# Band gaps of crystals of space group R3m that contain phosphorus from calculation

We calculated the band gaps of 10 crystals of space group R3m that contain phosphorus with PBEsol in FLEUR MaX-R8.1. The results are collected in the table. Only the chemical formula is needed for the mean atomic mass, so it is not a result of the calculations. Not all of these crystals are necessarily accessible in practice. The calculations do not address this, and some structures are purely hypothetical.

| crystal | band gap (eV) | mean atomic mass (u) |
|---|---|---|
| InTlP2 | 0.000 | 95.3 |
| GaInAsP | 0.000 | 72.6 |
| InBSbP | 0.389 | 69.6 |
| Ga2PN | 0.000 | 46.1 |
| AlBP2 | 0.363 | 24.9 |
| ZnInPS | 0.713 | 60.8 |
| Al2PN | 0.000 | 24.7 |
| AlInAsP | 0.760 | 61.9 |
| AlInP2 | 1.273 | 50.9 |
| In2AsP | 0.000 | 83.9 |

Averaged over the 4 crystals that contain aluminium, the band gap is 0.599 eV, compared with 0.184 eV for the rest. The band gap does not follow the mean atomic mass in any clear way here.